**How crystals that contain tellurium compare in mean nearest-neighbour distance, effective hole mass and effective electron mass**

For 11 crystals that contain tellurium, the mean nearest-neighbour distance, effective hole mass and effective electron mass were calculated with PBE in ABINIT, and the table gathers the results.

| crystal | mean nearest-neighbour distance (Å) | hole mass (mₑ) | electron mass (mₑ) |
|---|---|---|---|
| CdTe (wurtzite) | 2.8667 | 0.17 | 0.056 |
| ZnCdTe2 (P-4m2) | 2.7372 | 0.15 | 0.063 |
| Zn3Te2S (I-4m2) | 2.5424 | 0.21 | 0.097 |
| MgZnTe2 (P3m1) | 2.7254 | 0.29 | 0.118 |
| Mg3ZnTe4 (P-43m) | 2.7451 | 0.35 | 0.159 |
| Li2Te (antifluorite) | 2.8217 | 0.47 | 0.354 |
| BeTe (zinc blende) | 2.4529 | 0.28 | 0.362 |
| CaTe (rock salt) | 3.1953 | 0.32 | 0.362 |
| Mg2Te3C2O3 (C2) | 1.6901 | 0.34 | 0.392 |
| Ca4TeS3 (Pm-3m) | 2.9555 | 0.42 | 0.402 |
| Sc3CuTe2S3 (P-62m) | 2.4218 | 0.58 | 1.378 |

There is no obvious trend linking mean nearest-neighbour distance to effective electron mass among these crystals. Across the table, mean nearest-neighbour distances run from 1.6901 Å for Mg2Te3C2O3 to 3.1953 Å for CaTe.